## Maximum gap near the Fermi level and maximum atomic spin moment of point defects in crystals that contain oxygen

Each row of the table belongs to one of 14 point defects in crystals that contain oxygen and shows its maximum gap near the Fermi level and maximum atomic spin moment, as the unnamed code calculates them with r2SCAN+rVV10.

| crystal | crystal structure | defect | max. gap near the Fermi level (eV) | max. spin moment of an atom (μB) |
|---|---|---|---|---|
| Y2Si2O7 | C2/m | B-doped, cell of 33 atoms | 4.2 | 0.55 |
| LaOF | R-3m | La vacancy, cell of 23 atoms | 4.1 | 0.77 |
| K2BrClO6 | R3m | Se-doped, cell of 40 atoms | 3.2 | 0.17 |
| GaBO3 | R-3c | Ge-doped, cell of 40 atoms | 3.2 | 0.13 |
| YGaO3 | P6_3cm | Cd-doped, cell of 30 atoms | 3.2 | 0.19 |
| ScInO3 | R32 | Sc vacancy, cell of 39 atoms | 2.8 | 0.64 |
| ScAlGaInO6 | R3 | Hg-doped, cell of 40 atoms | 2.7 | 0.18 |
| SiO2 | I-42d | 6.25% Fe | 2.4 | 3.09 |
| ScTaO4 | P2/c | 25% Ir | 2.0 | 0.93 |
| Li2VAlO4 | Pmmn | Li-on-V antisite, cell of 32 atoms | 1.4 | 1.11 |
| NiMoO4 | P2/c | Ga-doped, cell of 24 atoms | 1.2 | 1.59 |
| LiLa2FeO6 | R-3 | Ca-doped, cell of 40 atoms | 1.2 | 2.41 |
| CrO3 | Ama2 | 16.7% N | 0.9 | 0.56 |
| CrFeO3 | R-3 | Cr vacancy, cell of 39 atoms | 0.5 | 3.81 |

As a rule, the maximum gap near the Fermi level is smaller where the maximum atomic spin moment is larger. The tendency does not hold for the La vacancy in LaOF and Hg-doped ScAlGaInO6. Although the La vacancy in LaOF has a larger maximum atomic spin moment (0.77 μB against 0.18 μB), its maximum gap near the Fermi level is larger than that of Hg-doped ScAlGaInO6 (4.1 eV against 2.7 eV). The 3 crystals that contain gallium have a mean maximum atomic spin moment of 0.17 μB, the others a mean of 1.42 μB. The maximum atomic spin moment ranges from 0.13 μB for Ge-doped GaBO3 to 3.81 μB for the Cr vacancy in CrFeO3.